## Computed values of work function, band gap and mean nearest-neighbour distance for films that contain phosphorus

Calculations with PBEsol in VASP 6.6.1 yield the work function, band gap and mean nearest-neighbour distance of 11 films that contain phosphorus, which the table collects.

```
crystal          crystal structure    film  work function (eV)  band gap (eV)  mean nearest-neighbour distance (Å)
EuZn2AsP(11-20)               P3m1   8.2 Å                3.25          0.000                                 2.50
KNi2Sb2P2(100)                Immm   9.4 Å                3.89          0.000                                 2.44
NbP(110)                    I4_1md   8.2 Å                4.00          0.000                                 2.46
YNi2P2(100)                 I4/mmm   7.7 Å                4.04          0.000                                 2.32
SnP3(10-11)                   R-3m  16.3 Å                4.54          0.000                                 2.33
WP2(100)                      C2/m  11.1 Å                4.69          0.000                                 2.40
WP(10-10)                 wurtzite   7.8 Å                4.75          0.000                                 2.35
MnP(100)                      Pnma   7.7 Å                4.90          0.000                                 2.26
GaAlP2(001)                   Pmmn  14.4 Å                4.93          0.000                                 2.48
CuP2(001)                   P2_1/c   3.4 Å                5.22          0.000                                 2.17
NiP(010)                      Pbca   6.9 Å                5.22          0.000                                 2.19
```

Of the crystals in the table, EuZn2AsP(11-20) has the largest mean nearest-neighbour distance, 2.50 Å, and CuP2(001) the smallest mean nearest-neighbour distance, 2.17 Å. In most cases, where the work function is larger, the mean nearest-neighbour distance is smaller. Compare GaAlP2(001) and YNi2P2(100): the first has the larger work function, 4.93 eV against 4.04 eV, but its mean nearest-neighbour distance is larger, 2.48 Å against 2.32 Å.